Point defects in crystals that contain aluminium: defect formation energy, maximum shift of a host atom and outward shift of the neighbours

This table shows the defect formation energy, maximum shift of a host atom and outward shift of the neighbours of 8 point defects in crystals that contain aluminium. None of the values is measured: all were calculated in SevenNet 0.13.0 with SevenNet-l3i5.

```
crystal,crystal structure,defect,defect formation energy (eV),max. shift of a host atom (Å),mean outward shift of neighbours (Å)
YSc6AlN8,C2/m,"N vacancy (next to 5 Sc and 1 Y), cell of 31 atoms",3.38,0.17,0.122
AlGaAsP,Pmm2,"As-on-P antisite, cell of 32 atoms",0.21,0.09,0.081
AlAgO2,R-3m,"Ag vacancy, cell of 27 atoms",0.65,0.05,0.046
AlGaMo6,Pm-3,"Al-on-Ga antisite, cell of 32 atoms",-0.27,0.00,-0.002
AlGaInAs3,P3m1,"Al-on-Ga antisite, cell of 24 atoms",-0.30,0.02,-0.015
ScAlIn3N5,R3m,"N vacancy (site 2 of 5), cell of 29 atoms",1.70,0.15,-0.114
Al2PN,R3m,"P-on-Al antisite (4-fold site), cell of 28 atoms",1.60,0.27,-0.270
Al2Ga2SbAs2P,Fmm2,"P vacancy, cell of 31 atoms",3.04,0.48,-0.302
```

Crystals with a higher defect formation energy tend to have a larger maximum shift of a host atom as well. An exception is the N vacancy in YSc6AlN8. Its defect formation energy (3.38 eV) is higher than that of the P-on-Al antisite in Al2PN (1.60 eV), while its maximum shift of a host atom (0.17 Å) is smaller than that of the P-on-Al antisite in Al2PN (0.27 Å). If we take the 3 crystals that contain nitrogen, their mean defect formation energy is 2.23 eV. For the remaining crystals it is 0.67 eV.